### Values of shear modulus and effective hole mass for crystals that contain selenium

The table below lists the shear modulus and effective hole mass of 6 crystals that contain selenium, calculated with GFN1-xTB in tblite 0.8.0. Whether every one of these crystals can actually be made is not settled by such calculations. Some are known only on paper.

| crystal | structure | shear modulus (GPa) | hole mass (mₑ) |
|---|---|---|---|
| WMo3Se12 | P4 | 11 | 0.710 |
| WMoSe4 | P-6m2 | 30 | 0.675 |
| Zr2Se3S | P2_1 | 27 | 0.585 |
| W2Mo2SeS7 | Cm | 31 | 0.769 |
| Zr3HfSe7S | C2 | 22 | 0.538 |
| WMoSe3S | Cm | 34 | 0.936 |

Values of the effective hole mass extend from 0.936 mₑ in the case of WMoSe3S to 0.538 mₑ in the case of Zr3HfSe7S. In most cases, a crystal with a higher shear modulus than another also has the larger effective hole mass of the two. Against this tendency, the effective hole mass of Zr2Se3S is smaller than that of WMo3Se12, 0.585 mₑ as opposed to 0.710 mₑ, even though Zr2Se3S has the higher shear modulus of the two (27 GPa as opposed to 11 GPa).